Calculated mean nearest-neighbour distance, density of states near the Fermi level and elastic constant C12 for crystals with the rock-salt structure

The table gives mean nearest-neighbour distance, density of states near the Fermi level and elastic constant C12 of 7 crystals with the rock-salt structure. These are calculated values, obtained with rev-vdW-DF2 in CP2K. The mean atomic mass is not a calculated result. It follows from the formula.

| crystal | mean nearest-neighbour distance (Å) | DOS within 0.2 eV of the Fermi level (states/eV per atom) | C12 (GPa) | mean atomic mass (u) |
|---|---|---|---|---|
| YSb | 3.099 | 0.14 | 17 | 105.33 |
| YAs | 2.906 | 0.11 | 23 | 81.91 |
| YP | 2.828 | 0.10 | 27 | 59.94 |
| CdO | 2.381 | 0.27 | 99 | 64.20 |
| ScN | 2.248 | 0.02 | 105 | 29.48 |
| ZrC | 2.345 | 0.15 | 107 | 51.62 |
| TaC | 2.224 | 0.30 | 126 | 96.48 |

The elastic constant C12 of TaC is the highest in the set (126 GPa). The elastic constant C12 of YSb is the lowest (17 GPa). Crystals with a higher elastic constant C12 mostly have a smaller mean nearest-neighbour distance. ZrC and ScN go against this. ZrC has the higher elastic constant C12 (107 GPa against 105 GPa), yet its mean nearest-neighbour distance is larger: 2.345 Å against 2.248 Å. For crystals that contain yttrium (3 of them), the average elastic constant C12 is 22 GPa. For the others it is 109 GPa. Going down the group, with all else fixed, the elastic constant C12 drops steadily: YP 27 GPa, YAs 23 GPa, YSb 17 GPa.